Calculations with PBEsol in Quantum ESPRESSO 7.5 gave the elastic constant C33 and band gap of 6 crystals that contain iodine. The table below shows the results.

| crystal | C33 (GPa) | band gap (eV) |
|---|---|---|
| ScCu2IN2 (P-6m2) | 179.7 | 0.00 |
| Ag2ICl (P3m1) | 42.0 | 0.81 |
| LaI3 (P6_3/m) | 42.8 | 2.29 |
| La2I3Br3 (P-6) | 50.8 | 2.64 |
| BaIF (P4/nmm) | 34.9 | 3.76 |
| LiI (wurtzite) | 23.8 | 4.31 |

The table shows a tendency. The higher the elastic constant C33, the smaller the band gap, in most cases. La2I3Br3 and Ag2ICl are an exception. La2I3Br3 has the higher elastic constant C33 (50.8 GPa against 42.0 GPa). Yet its band gap is larger, at 2.64 eV against 0.81 eV. The smallest band gap is found for ScCu2IN2, with 0.00 eV. The largest is found for LiI, with 4.31 eV.